**On the elastic constant C44 and elastic constant C11 of crystals of three elements**

For 16 crystals of three elements I calculated the elastic constant C44 and elastic constant C11 with PBEsol, using Quantum ESPRESSO, and the following table sets out the results. The mean atomic mass is taken from the formula, so it is not a calculated result like the rest of the table.

```
crystal                    C44 (GPa)  mean atomic mass (u)  C11 (GPa)
TiSi5N8 (F-43m)                  230                  21.5        450
NaNbO3 (cubic perovskite)         76                  32.8        437
YScN2 (I4_1/amd)                 133                  40.5        369
CaSnO3 (cubic perovskite)         71                  41.4        324
ZrCoP (half-Heusler)              81                  60.4        320
NbInPt (half-Heusler)             73                 134.3        243
TiRhAs (half-Heusler)             76                  75.2        230
Sc2CdO4 (spinel)                  75                  38.0        204
YCuAs2 (P4/nmm)                   56                  75.6        188
TiZnCu2 (Heusler)                110                  60.1        182
Al2GaP3 (I-4m2)                   62                  36.1        160
Mg3ZnS4 (Pm-3m)                   54                  33.3        153
RbCaF3 (cubic perovskite)         20                  36.5        115
GaAl3As4 (P-43m)                  52                  56.3        108
In5As2P3 (I-4m2)                  39                  81.7        108
SrHCl (P6_3/mmc)                  29                  41.4         83
```

Broadly, I see elastic constant C11 and elastic constant C44 rising and falling together here, in the sense that a higher elastic constant C11 tends to come with a higher elastic constant C44. I would point to CaSnO3 and TiZnCu2 as a case that goes against this. Although CaSnO3 has the higher elastic constant C11 (324 GPa, compared with 182 GPa), its elastic constant C44 (71 GPa) is lower than that of TiZnCu2 (110 GPa). I find the highest elastic constant C44 for TiSi5N8, at 230 GPa, and the lowest for RbCaF3, at 20 GPa.